Point defects in crystals that contain indium: maximum atomic spin moment, change in volume per atom and distance to the site's neighbours

Listed here are 10 point defects in crystals that contain indium together with their maximum atomic spin moment, change in volume per atom and distance to the site's neighbours. The calculations used PBE as implemented in VASP.

| crystal | crystal structure | defect | max. spin moment of an atom (μB) | change in volume (%) | mean distance to neighbours (Å) |
|---|---|---|---|---|---|
| Sc3Al2InN6 | P3m1 | Pb-doped, cell of 36 atoms | 0.2 | 2.32 | 2.3165 |
| ScZnInO4 | Imma | Mn-doped, cell of 28 atoms | 3.6 | -1.13 | 2.0816 |
| In5Sb4As | I-4m2 | 20% Ti | 0.8 | -2.47 | 2.7344 |
| TaInO4 | Cmmm | Si-doped, +2% biaxial strain in the (100) plane, cell of 24 atoms | 0.3 | -2.95 | 1.9317 |
| Sc2Al2InN5 | R-3m | Zn-doped, cell of 40 atoms | 0.1 | 0.88 | 2.2043 |
| Zn2InCuSe4 | I-42m | Ni-doped, cell of 32 atoms | 0.8 | -0.18 | 2.3867 |
| Ga4In2As5P | Pm | Ti-doped, cell of 24 atoms | 0.7 | -1.26 | 2.4925 |
| Mn2AlInGe2 | P4mm | 25% Si | 2.1 | -2.15 | 2.6770 |
| ZnIn4CdO8 | F-43m | N-doped, cell of 28 atoms | 0.4 | 0.32 | 2.1987 |
| GaInS3 | Cm | 25% Cd | 0.3 | 4.36 | 2.6947 |

In5Sb4As with 20% Ti and Si-doped TaInO4 mark the two ends of the range in distance to the site's neighbours, with 2.7344 Å and 1.9317 Å. No clear trend links distance to the site's neighbours to maximum atomic spin moment in this set.